Calculated values of density of states near the Fermi level and mean nearest-neighbour distance for 9 films with (11-20) faces that contain carbon follow. All runs used r2SCAN in VASP.

| crystal | crystal structure | film | DOS within 0.2 eV of the Fermi level (states/eV per atom) | mean nearest-neighbour distance (Å) |
|---|---|---|---|---|
| SnC(11-20) | R-3m | 3.5 Å | 0.51 | 1.78 |
| TaSi2C3(11-20) | P3m1 | 7.0 Å | 0.33 | 1.79 |
| TaSiC2(11-20) | R3m | 4.8 Å | 0.25 | 1.89 |
| NbSiC2(11-20) | R3m | 8.0 Å | 0.25 | 1.90 |
| ScBC(11-20) | P6_3/mmc | 7.3 Å | 0.37 | 1.90 |
| ZrVC2(11-20) | R-3m | 9.3 Å | 0.45 | 2.05 |
| TaNbC2(11-20) | P-6m2 | 7.4 Å | 0.45 | 2.08 |
| WMoC2(11-20) | P-6m2 | 5.8 Å | 0.54 | 2.09 |
| TaAlSiC(11-20) | R3m | 7.6 Å | 0.18 | 2.12 |

TaAlSiC(11-20) has the largest mean nearest-neighbour distance in the table (2.12 Å), and SnC(11-20) has the smallest (1.78 Å). Density of states near the Fermi level and mean nearest-neighbour distance show no clear relation in this table.